Crystals of space group P1: calculated density, formation energy and band gap

I ran PBE calculations in the unnamed plane-wave code for 17 crystals of space group P1, and the table gives the resulting density, formation energy and band gap.

| crystal | density (g/cm³) | formation energy (eV/atom) | band gap (eV) |
|---|---|---|---|
| ZrHfCN | 9.899 | −1.2117 | 0.00 |
| Co2Ni2SiGe3 | 7.630 | −0.3282 | 0.00 |
| Ta5NbCN2 | 14.067 | −0.8365 | 0.00 |
| Fe4NiPd3Pt4 | 13.447 | −0.1307 | 0.00 |
| Fe4Ni3PdPt4 | 13.244 | −0.1358 | 0.00 |
| ZrW3O8 | 9.875 | −1.9827 | 0.00 |
| Fe2NiPdPt2 | 13.351 | −0.1325 | 0.00 |
| ZnCd4HgSe5S | 5.620 | −0.5681 | 0.38 |
| GaAuGeTeSe3 | 6.070 | −0.2777 | 0.41 |
| Na3LiFe4S8 | 2.588 | −0.7192 | 0.57 |
| Si2GeSn3C4 | 5.676 | 0.4812 | 0.61 |
| SiGe3Sn4N8 | 5.134 | −0.0200 | 1.28 |
| SiGe4SnN8 | 5.470 | −0.0248 | 1.35 |
| Li4Ge2Se5S | 3.506 | −0.8025 | 1.64 |
| Al3Ga2InN6 | 4.917 | −0.7901 | 2.23 |
| GaInSiGeO7 | 5.034 | −1.9283 | 2.54 |
| Mg4SiGe3N8 | 3.811 | −0.6292 | 2.58 |

I could not see any clear link between the formation energy and the density in these results. The 3 crystals that contain tin had a mean formation energy of 0.1455 eV/atom, against −0.7481 eV/atom for the rest. Of all the crystals in the table, Si2GeSn3C4 came out with the highest formation energy, 0.4812 eV/atom, while ZrW3O8 came out with the lowest formation energy, −1.9827 eV/atom.

PBE usually gives volumes slightly larger than measured, and so densities slightly too low.